Below you'll find formation energies for 7 crystals that contain titanium. These are calculated values (PBEsol, run in Quantum ESPRESSO). The mean atomic mass isn't a calculated result. It follows directly from the formula.

| crystal | structure | mean atomic mass (u) | formation energy (eV/atom) |
|---|---|---|---|
| TiTaAl4 | Imma | 56.1 | -0.34 |
| HfTi3Si4 | Pm | 54.3 | -0.86 |
| TiTaNb2N4 | P4/mmm | 58.8 | -1.37 |
| Ti2NbN3 | C2/m | 38.4 | -1.72 |
| Zr2Ti3N5 | Immm | 39.6 | -1.92 |
| Zr2HfTi3N6 | C2/m | 49.0 | -1.92 |
| NaTiO3 | P4mm | 23.8 | -2.23 |

Crystals with a higher formation energy mostly have a higher mean atomic mass as well, though not in every case. Ti2NbN3 and Zr2HfTi3N6 go against it. The formation energy of Ti2NbN3 is higher than that of Zr2HfTi3N6 (-1.72 eV/atom and -1.92 eV/atom), but the mean atomic mass of Ti2NbN3 is lower: 38.4 u compared with 49.0 u.